# Table of transverse speed of sound, lattice parameter a and Poisson's ratio for crystals of space group Pm-3m that contain sulfur

Calculations with PBE in the unnamed plane-wave code were carried out for 7 crystals of space group Pm-3m that contain sulfur, and the resulting transverse speed of sound, lattice parameter a and Poisson's ratio are tabulated below.

| crystal | transverse speed of sound (km/s) | a (Å) | Poisson's ratio |
|---|---|---|---|
| Lu3InS4 | 2.0 | 5.508 | 0.327 |
| Lu3PbS4 | 2.1 | 5.555 | 0.302 |
| Na3SI | 2.1 | 5.324 | 0.249 |
| LaLu3S4 | 2.2 | 5.534 | 0.323 |
| Lu3ScS4 | 2.5 | 5.350 | 0.304 |
| Ge4Se3S | 2.9 | 5.611 | 0.193 |
| LuSc3S4 | 3.3 | 5.268 | 0.275 |

Ge4Se3S has the largest lattice parameter a of the table, 5.611 Å, and LuSc3S4 the smallest, 5.268 Å. The transverse speed of sound and the lattice parameter a do not appear to be related in any clear way here.